The numbers in this table are calculated, not measured: mean nearest-neighbour distance and Young's modulus for 8 crystals that contain aluminium, from PBEsol runs in the unnamed plane-wave code.

```
crystal	mean nearest-neighbour distance (Å)	Young's modulus (GPa)
InAlSb2 (I-42d)	2.7054	64
AlGaCu2Te2Se2 (C2)	2.4513	72
Al3GaGeSb2Te (Cm)	2.5353	74
Zn2AlAgSO3 (Cm)	1.9531	78
AlGa2In3P6 (P3m1)	2.4260	98
AlNi (CsCl type)	2.4788	204
Al2GaN3 (Cmc2_1)	1.8987	288
Sc2AlIn2N5 (R-3m)	2.2157	300
```

Mean nearest-neighbour distance and Young's modulus tend to move in opposite directions here: where the mean nearest-neighbour distance is larger, the Young's modulus is mostly lower. AlNi and Zn2AlAgSO3 don't fit this. The mean nearest-neighbour distance of AlNi is larger (2.4788 Å vs. 1.9531 Å), but its Young's modulus of 204 GPa is higher than the 78 GPa of Zn2AlAgSO3.